For 6 films that contain nickel we list here the work function, mean nearest-neighbour distance and density of states near the Fermi level, which were obtained from calculations with PBEsol, carried out in VASP.

```
crystal,crystal structure,film,work function (eV),mean nearest-neighbour distance (Å),DOS within 0.2 eV of the Fermi level (states/eV per atom)
NiSe(10-10),NiAs type,15.8 Å,5.084,2.437,0.668
Al4Co2NiPt(110),P4/mmm,9.9 Å,4.962,2.447,0.593
MnGaNi2(100),I4/mmm,5.6 Å,4.511,2.440,0.676
TiNiSi(010),Pnma,5.4 Å,4.590,2.343,1.306
Al6Ni(11-20),R-3m,4.2 Å,4.338,2.638,0.630
Al3Ni(010),C2/m,8.3 Å,4.343,2.530,0.412
```

Comparing the work function with the mean nearest-neighbour distance, one finds that a larger work function goes with a smaller mean nearest-neighbour distance in most of the table. A departure from this tendency is seen for NiSe(10-10) and TiNiSi(010). Of the two, NiSe(10-10) has the larger work function, 5.084 eV compared with 4.590 eV, whereas its mean nearest-neighbour distance, 2.437 Å, is larger than the 2.343 Å of TiNiSi(010). Of the crystals listed, NiSe(10-10) has the largest work function, 5.084 eV, and Al6Ni(11-20) the smallest, at 4.338 eV.